Calculated volume per atom and elastic constant C44 of crystals of space group R3m

This section collects volume per atom and elastic constant C44 for 11 crystals of space group R3m. All values are my own PET-MAD-S 1.6 results from UPET.

| crystal | volume per atom (Å³) | C44 (GPa) |
|---|---|---|
| In5Sb3As2 | 32.25 | 18.9 |
| Ga6InSb7 | 29.78 | 23.6 |
| Be3Cd4Te6Se | 28.72 | 16.6 |
| Al3In2SbAs4 | 26.32 | 26.6 |
| Ge4TeSe3 | 25.33 | 27.7 |
| In5As2P2N | 24.52 | 26.3 |
| MgZnSe2 | 24.49 | 18.9 |
| Al2Ga3SbAs4 | 24.12 | 33.8 |
| CuGeAsS | 20.23 | 29.0 |
| CdSnN2 | 15.77 | 35.7 |
| TiSi4C5 | 10.88 | 95.2 |

Where the elastic constant C44 is higher, the volume per atom tends to be smaller. Al3In2SbAs4 and MgZnSe2 go against this: Al3In2SbAs4 has the higher elastic constant C44 of the two (26.6 GPa against 18.9 GPa), yet its volume per atom is larger (26.32 Å³ against 24.49 Å³). I find the largest value of elastic constant C44 for TiSi4C5, 95.2 GPa, and the smallest for Be3Cd4Te6Se, 16.6 GPa.